### Calculated maximum atomic spin moment and electron affinity: films that contain oxygen

This table gives calculated values of the maximum atomic spin moment and electron affinity for 10 films that contain oxygen. All values come from PBEsol calculations run in Quantum ESPRESSO.

| crystal | crystal structure | film | max. spin moment of an atom (μB) | electron affinity (eV) |
|---|---|---|---|---|
| Mg5Zn3Cu2O10(11-20) | – | 8 Å, Cu at the surface | 0.53 | 4.520 |
| MgNiO2(11-20) | R-3m | 4.5 Å | 1.07 | 3.943 |
| TiNiO3(0001) | R-3 | 9.0 Å | 1.42 | 6.417 |
| Cs2NiO2(110) | I4/mmm | 12.3 Å | 1.19 | 2.675 |
| YCrO3(001) | Pnma | 7.8 Å | 2.23 | 3.550 |
| ZnCoSO(11-20) | P3m1 | 3.4 Å | 2.21 | 4.866 |
| VCrO4(110) | Cmcm | 9.2 Å | 1.88 | 4.699 |
| NbFeO4(010) | Cmmm | 6.7 Å | 3.63 | 6.006 |
| LiNiO2(100) | C2/m | 9.5 Å | 0.68 | 6.219 |
| MnO2(001) | Pnma | 6.9 Å | 2.40 | 6.071 |

Of all crystals in the table, NbFeO4(010) has the largest maximum atomic spin moment (3.63 μB), and Mg5Zn3Cu2O10(11-20) has the smallest maximum atomic spin moment (0.53 μB). For these crystals, knowing the maximum atomic spin moment tells you little about the electron affinity. Among the crystals in the table, 4 contain nickel. Their mean maximum atomic spin moment is 1.09 μB, compared with 2.15 μB for all others.